## Gap between filled and empty levels, defect formation energy and maximum shift of a host atom of point defects in crystals that contain gallium

The table lists 11 point defects in crystals that contain gallium with their gap between filled and empty levels, defect formation energy and maximum shift of a host atom. Every value comes from my PBE+D3(BJ) calculations in GPAW.

```
crystal,crystal structure,defect,gap between filled and empty levels (eV),defect formation energy (eV),max. shift of a host atom (Å)
Ga8Te2Se5S,Pm,"S interstitial, cell of 33 atoms",0.684,1.19,1.24
Ga4Se3S,P3m1,"S-on-Se antisite (site 2 of 3), +2% biaxial strain in the (0001) plane, cell of 32 atoms",0.501,-0.27,0.04
Ga2In2TeSe3,P3m1,"Se-on-Te antisite, cell of 32 atoms",0.141,-0.68,0.04
GaSe,P6_3/mmc,"Ga vacancy, cell of 31 atoms",0.000,1.35,1.67
Ga4SeS3,P3m1,"Ga interstitial, cell of 33 atoms",0.000,1.69,0.26
Ga8Se7S,P1,"H interstitial, cell of 33 atoms",0.000,1.51,0.52
GaIn3Se4,P3m1,"In vacancy (site 3 of 3), cell of 31 atoms",0.000,2.57,1.35
GaGeTe,R-3m,"Cu interstitial, cell of 25 atoms",0.000,1.45,0.27
Ga3InTeSe3,P3m1,"Se-on-Ga antisite (site 2 of 3), +2% biaxial strain in the (0001) plane, cell of 32 atoms",0.000,1.98,0.75
GaSBr,Pmmn,"Br vacancy, cell of 23 atoms",0.000,2.37,0.27
GaP,zinc blende,"P vacancy, cell of 31 atoms",0.000,3.60,0.23
```

As far as I can see, defect formation energy tends to drop as gap between filled and empty levels rises in this set. Compare the S interstitial in Ga8Te2Se5S with the Se-on-Te antisite in Ga2In2TeSe3. The gap between filled and empty levels of the S interstitial in Ga8Te2Se5S is 0.684 eV, that of the Se-on-Te antisite in Ga2In2TeSe3 0.141 eV, but the defect formation energy of the S interstitial in Ga8Te2Se5S, 1.19 eV, is higher than that of the Se-on-Te antisite in Ga2In2TeSe3, -0.68 eV. Split by whether they contain selenium, the crystals give mean defect formation energies of 1.17 eV (those 8) and 2.47 eV (the rest). All defects here are neutral. I computed their energies with atoms exchanged with the pure elements.